### Crystals that contain sulfur and their calculated mean nearest-neighbour distance and minimum optical phonon frequency

This brief covers 15 crystals that contain sulfur. Their mean nearest-neighbour distance and minimum optical phonon frequency, as listed in the table, were calculated with HISS in the unnamed code.

```
crystal     structure  mean nearest-neighbour distance (Å)  min. optical phonon at Γ (cm⁻¹)
AlCuS2          I-42d                                2.272                               84
NbS         NiAs type                                2.502                              160
TiS2           rutile                                2.348                               49
Ga2Cu2Se3S         C2                                2.337                               70
AlCu2BS4          I-4                                2.068                               91
Ga2TeSeS           Cc                                2.371                               49
Al2Cu2SeS3         C2                                2.288                               78
TiS2         P4_2/mnm                                2.348                               49
GeS2            I-42d                                2.207                              103
SnS              Pnma                                2.614                               41
ZnS            P6_3mc                                2.334                               35
Al2Ag2SeS3         C2                                2.346                               42
Li2Al2SeS3         C2                                2.311                              112
TiS         NiAs type                                2.450                              267
Ta2S5            Cmmm                                2.369                             -249
```

The minimum optical phonon frequency ranges from -249 cm⁻¹ for Ta2S5 to 267 cm⁻¹ for TiS. Comparing mean nearest-neighbour distance with minimum optical phonon frequency across the table reveals no clear trend. Although their mean nearest-neighbour distance is almost equal, at 2.348 Å for TiS2 (rutile) and 2.369 Å for Ta2S5, the two differ markedly in minimum optical phonon frequency: 49 cm⁻¹ against -249 cm⁻¹. In the table of phonon frequencies, a negative value denotes an imaginary frequency. Its presence indicates that the structure is not stable in this form.